### Crystals of three elements compared by density, Drude plasma energy and minimum optical phonon frequency

This table holds calculated values of density, Drude plasma energy and minimum optical phonon frequency for 6 crystals of three elements. The calculations used PBEsol and were run in the unnamed code.

\begin{tabular}{lrrr}
\hline
crystal & density (g/cm³) & Drude plasma energy (eV) & min. optical phonon at Γ (cm⁻¹) \\
\hline
LiLaSi3 (I4mm) & 4.22 & 5.7 & -66 \\
Ti3InC (Pm-3m) & 6.07 & 2.8 & 169 \\
VMoN2 (Pmm2) & 7.95 & 5.0 & 236 \\
Ru2SiGe (P4/mmm) & 9.74 & 5.9 & 119 \\
PdRuGe (half-Heusler) & 9.93 & 6.0 & 200 \\
In2Au2Sn (P-3m1) & 10.63 & 7.7 & 40 \\
\hline
\end{tabular}

At the top of the density range stands In2Au2Sn with 10.63 g/cm³. At the bottom stands LiLaSi3 with 4.22 g/cm³. In most pairs of crystals, the one with the higher Drude plasma energy also has the higher density. Compare LiLaSi3 and Ti3InC: the Drude plasma energy is 5.7 eV for LiLaSi3 and 2.8 eV for Ti3InC, while the density is 4.22 g/cm³ and 6.07 g/cm³. Against the tendency, the density of LiLaSi3 is lower. Imaginary phonon frequencies appear in the table with a minus sign. A structure that has one is not stable in the form computed here.